## Table of crystals that contain bismuth with band gap, minimum optical phonon frequency and mean nearest-neighbour distance

The table below lists the band gap, minimum optical phonon frequency and mean nearest-neighbour distance of 9 crystals that contain bismuth, all calculated with rev-vdW-DF2 in CP2K.

| crystal | band gap (eV) | min. optical phonon at Γ (cm⁻¹) | mean nearest-neighbour distance (Å) |
|---|---|---|---|
| Bi2Se3 (R-3m) | 0.186 | 42.9 | 2.95 |
| K3Bi (Fm-3m) | 0.206 | 57.2 | 3.75 |
| Bi2TeS2 (R-3m) | 0.904 | 46.5 | 2.90 |
| Bi2Te2S (R-3m) | 0.258 | 39.0 | 3.06 |
| BiSbSe3 (R3m) | 0.000 | 47.4 | 2.91 |
| GaPt2Bi (Pmmn) | 0.000 | -73.8 | 2.64 |
| LiCdBi (P4/nmm) | 0.000 | 39.4 | 3.01 |
| Bi2Te3 (R-3m) | 0.303 | 40.8 | 3.16 |
| CsRbTlBiCl6 (F-43m) | 1.872 | -54.0 | 3.02 |

There is no clear trend linking mean nearest-neighbour distance and minimum optical phonon frequency among the entries here. In this set, K3Bi has the highest minimum optical phonon frequency, 57.2 cm⁻¹, and GaPt2Bi the lowest, -73.8 cm⁻¹.

The phonon frequencies are listed below. Where a value is negative, it stands for an imaginary frequency, which tells us that the structure is not stable in the form given here.